Using UPET with PET-OMat-S+D3(BJ), the defect formation energy and outward shift of the neighbours were calculated for 14 point defects in crystals that contain sulfur, and the results are collected in the table below.

| crystal | crystal structure | defect | defect formation energy (eV) | mean outward shift of neighbours (Å) |
|---|---|---|---|---|
| ZnCd2Te2S | P3m1 | Cd-on-Zn antisite, cell of 24 atoms | 0.13 | 0.13 |
| Sn3SeS5 | P3m1 | Se-on-S antisite (site 1 of 5), cell of 36 atoms | 0.28 | 0.03 |
| GaInS2 | P-6m2 | S vacancy (next to 3 In), cell of 31 atoms | 2.16 | -0.25 |
| AlIn3S6 | R3 | S vacancy (site 1 of 2), cell of 29 atoms | 2.25 | -0.07 |
| In4Te2SeS | P3m1 | In-on-Se antisite, cell of 32 atoms | 2.51 | -0.03 |
| Mo2Te2SeS | P3m1 | S vacancy, cell of 23 atoms | 3.73 | 0.03 |
| ZnS | R3m | Zn vacancy (site 6 of 7), cell of 41 atoms | 3.83 | -0.10 |
| TiSnSeS3 | P3m1 | Se-on-Ti antisite, cell of 24 atoms | 4.45 | 0.04 |
| MoSeS | P-3m1 | S-on-Mo antisite (next to 6 Se), cell of 36 atoms | 5.13 | 0.08 |
| WMoSeS3 | P3m1 | Se-on-Mo antisite, cell of 24 atoms | 5.32 | 0.12 |
| W4TeS7 | P3m1 | W vacancy (site 3 of 4), cell of 35 atoms | 5.88 | 0.01 |
| W3MoS8 | Imm2 | W vacancy (site 1 of 2), cell of 23 atoms | 6.35 | -0.03 |
| Zr2Hf3SeS9 | Cm | Hf vacancy (next to 4 S and 2 Se), cell of 29 atoms | 7.26 | 0.08 |
| HfSeS | P2/m | Hf vacancy (next to 4 S and 2 Se), −3% biaxial strain in the (100) plane, cell of 23 atoms | 7.27 | 0.07 |

The largest outward shift of the neighbours is found for the Cd-on-Zn antisite in ZnCd2Te2S and the smallest for the S vacancy in GaInS2, with values of 0.13 Å and -0.25 Å. The outward shift of the neighbours and the defect formation energy do not seem to be related in any clear way for these crystals.

Each defect is treated as neutral, and its energy is calculated for atoms exchanged with the pure elements.